Computed density of states near the Fermi level and work function for films that contain niobium

For 13 films that contain niobium, we calculated the density of states near the Fermi level and work function with PBE, using SIESTA, and the results are collected in the table below. Before these calculations, the structures had been relaxed with PBEsol.

```
crystal           crystal structure                     film  DOS within 0.2 eV of the Fermi level (states/eV per atom)  work function (eV)
Zr3Nb(10-10)                      –  11 Å, Nb at the surface                                                      1.616                 3.6
TaNb(010)                      Cmmm                   11.6 Å                                                      1.355                 4.2
NbMo(010)                      Cmmm                    9.1 Å                                                      0.886                 4.1
Nb2W5(001)                     C2/m                   10.5 Å                                                      0.835                 3.3
Nb3B2(100)                   P4/mbm                    6.2 Å                                                      0.828                 3.4
TiNbGe2(010)                   Cmmm                    7.0 Å                                                      0.773                 3.7
NbPt2(010)                     Immm                    7.9 Å                                                      0.706                 4.4
NbMoN2(11-20)                 P-6m2                    4.4 Å                                                      0.704                 3.7
Zr2NbN3(10-10)                P-3m1                    5.5 Å                                                      0.621                 3.2
Zr2HfNbN4(11-20)              P-6m2                    6.2 Å                                                      0.537                 3.2
TiNbCN(11-20)                   R3m                    7.7 Å                                                      0.431                 3.3
Ti5NbN6(100)                   C2/m                   13.5 Å                                                      0.392                 2.9
ZrNb2CN2(001)                I4/mmm                   20.0 Å                                                      0.347                 2.8
```

Of all the entries, NbPt2(010) reaches the largest work function, 4.4 eV, whereas ZrNb2CN2(001) shows the smallest, 2.8 eV. As a rule, though not without exceptions, a higher density of states near the Fermi level goes along with a larger work function in this set. Compare Zr3Nb(10-10) with NbPt2(010). The density of states near the Fermi level is higher for Zr3Nb(10-10) (1.616 states/eV per atom against 0.706 states/eV per atom), but the work function of Zr3Nb(10-10) is smaller (3.6 eV against 4.4 eV). Another case that runs against the trend involves Nb2W5(001) and NbMoN2(11-20). Although the density of states near the Fermi level of Nb2W5(001) is higher (0.835 states/eV per atom versus 0.704 states/eV per atom), its work function (3.3 eV) is smaller than that of NbMoN2(11-20) (3.7 eV). Averaged over the 6 crystals that contain nitrogen, the work function is 3.2 eV, compared with 3.8 eV for the remaining ones.